The table below covers 9 films with (110) faces that contain molybdenum. For each one it gives the density of states near the Fermi level, work function and surface energy as I computed them with PBE in CP2K.

```json
[
  {"crystal": "WMoN2(110)", "crystal structure": "I4mm", "film": "8.0 Å", "DOS within 0.2 eV of the Fermi level (states/eV per atom)": 0.4, "work function (eV)": 3.706, "surface energy (J/m²)": 1.75},
  {"crystal": "ReMoTe2S2(110)", "crystal structure": "Imm2", "film": "5.1 Å", "DOS within 0.2 eV of the Fermi level (states/eV per atom)": 0.4, "work function (eV)": 4.641, "surface energy (J/m²)": 0.49},
  {"crystal": "W2MoSi6(110)", "crystal structure": "Fmmm", "film": "7.9 Å", "DOS within 0.2 eV of the Fermi level (states/eV per atom)": 0.4, "work function (eV)": 4.868, "surface energy (J/m²)": 2.47},
  {"crystal": "Mo(110)", "crystal structure": "bcc", "film": "13.4 Å", "DOS within 0.2 eV of the Fermi level (states/eV per atom)": 0.8, "work function (eV)": 4.732, "surface energy (J/m²)": 2.93},
  {"crystal": "WMo(110)", "crystal structure": "CsCl type", "film": "9.0 Å", "DOS within 0.2 eV of the Fermi level (states/eV per atom)": 0.9, "work function (eV)": 4.671, "surface energy (J/m²)": 3.09},
  {"crystal": "TaNbMo2(110)", "crystal structure": "Heusler", "film": "9.0 Å", "DOS within 0.2 eV of the Fermi level (states/eV per atom)": 0.9, "work function (eV)": 4.485, "surface energy (J/m²)": 2.61},
  {"crystal": "Nb3Mo4(110)", "crystal structure": "C2/m", "film": "9.2 Å", "DOS within 0.2 eV of the Fermi level (states/eV per atom)": 1.0, "work function (eV)": 3.413, "surface energy (J/m²)": 2.99},
  {"crystal": "TiNiWMo(110)", "crystal structure": "F-43m", "film": "8.7 Å", "DOS within 0.2 eV of the Fermi level (states/eV per atom)": 1.1, "work function (eV)": 4.560, "surface energy (J/m²)": 2.34},
  {"crystal": "W2Mo5(110)", "crystal structure": "C2/m", "film": "4.3 Å", "DOS within 0.2 eV of the Fermi level (states/eV per atom)": 1.2, "work function (eV)": 4.305, "surface energy (J/m²)": -128.75}
]
```

I get the highest surface energy for WMo(110), 3.09 J/m², and the lowest surface energy for W2Mo5(110), -128.75 J/m². In this set, the surface energy and the work function don't seem to be connected in any obvious way.